Computed mean nearest-neighbour distance, work function and surface energy of films with (100) faces

This entry records mean nearest-neighbour distance, work function and surface energy of 13 films with (100) faces. The values were calculated with PBEsol, using VASP.

| crystal | crystal structure | film | mean nearest-neighbour distance (Å) | work function (eV) | surface energy (J/m²) |
|---|---|---|---|---|---|
| RuWO4(100) | Cmmm | 13.5 Å | 1.917 | 5.69 | 1.456 |
| RuO2(100) | P4_2/mnm | 11.2 Å | 1.917 | 5.69 | 1.668 |
| OsO2(100) | rutile | 8.9 Å | 1.938 | 5.40 | 1.994 |
| AlSnBrN2(100) | I-4m2 | 5.5 Å | 2.037 | 5.23 | 0.983 |
| FeCo4(100) | C2/m | 3.6 Å | 2.350 | 4.74 | 2.868 |
| Co2SiGe(100) | P2_1 | 13.4 Å | 2.315 | 4.58 | 1.774 |
| Al2Ni(100) | C2/m | 12.8 Å | 2.485 | 4.46 | 1.219 |
| CeIr2Si2(100) | I4/mmm | 4.1 Å | 2.422 | 4.45 | 2.174 |
| Al4Ag3(100) | C2/m | 5.7 Å | 2.693 | 4.22 | 1.143 |
| V3B2(100) | P4/mbm | 5.7 Å | 2.016 | 4.16 | 4.299 |
| NdRh2Si2(100) | I4/mmm | 8.1 Å | 2.494 | 4.14 | 2.027 |
| ZrTiSi3Ge(100) | C2 | 8.7 Å | 2.527 | 4.09 | 1.719 |
| HfTiN(100) | Cmmm | 10.4 Å | 2.106 | 3.63 | 2.307 |

On the whole, a larger mean nearest-neighbour distance went with a smaller work function in this table. FeCo4(100) and V3B2(100) did not fit the tendency. FeCo4(100) had the larger mean nearest-neighbour distance, 2.350 Å against 2.016 Å, and still the larger work function, 4.74 eV against 4.16 eV.

Likewise, Al2Ni(100) had a larger mean nearest-neighbour distance than HfTiN(100) (2.485 Å against 2.106 Å), while the work function of Al2Ni(100) (4.46 eV) was larger than that of HfTiN(100) (3.63 eV). With a mean nearest-neighbour distance of 2.037 Å, AlSnBrN2(100) was close to V3B2(100) at 2.016 Å. In work function, however, the two stood apart, at 5.23 eV and 4.16 eV.